Listed here are 10 point defects in crystals that contain nitrogen together with their gap between filled and empty levels, change in volume per atom, distance to the site's neighbours and maximum atomic spin moment. All values were obtained from LDA calculations carried out in GPAW.

```
crystal    crystal structure                      defect  gap between filled and empty levels (eV)  change in volume (%)  mean distance to neighbours (Å)  max. spin moment of an atom (μB)
Si5GeN8                   Pm   C-doped, cell of 42 atoms                                       0.5                  0.95                             1.80                              0.22
Si3N4                  I-43d   C-doped, cell of 28 atoms                                       0.5                  1.16                             1.81                              0.22
SiGeN2O                   Cc                      25% Al                                       0.0                  1.54                             1.82                              0.08
Si9Ge3N16                 P1   C-doped, cell of 28 atoms                                       0.5                  1.50                             1.82                              0.22
Si3Ge3N8                  R3  Al-doped, cell of 28 atoms                                       0.0                  0.14                             1.84                              0.05
Ge3N4                   P31c   C-doped, cell of 28 atoms                                       0.7                  0.71                             1.89                              0.25
AlN              zinc blende                    12.5% Co                                       0.0                  0.37                             1.92                              2.51
Al3BN4                 P-43m  Co-doped, cell of 32 atoms                                       0.0                  3.40                             1.92                              2.48
MgGeN2                Pna2_1   C-doped, cell of 32 atoms                                       0.4                  1.04                             2.02                              0.22
ScAlN2                   R3m  Si-doped, cell of 28 atoms                                       0.3                  5.04                             2.42                              0.20
```

The distance to the site's neighbours and the maximum atomic spin moment of these crystals show no evident connection. The largest maximum atomic spin moment belongs to AlN with 12.5% Co (2.51 μB), the smallest to Al-doped Si3Ge3N8 (0.05 μB).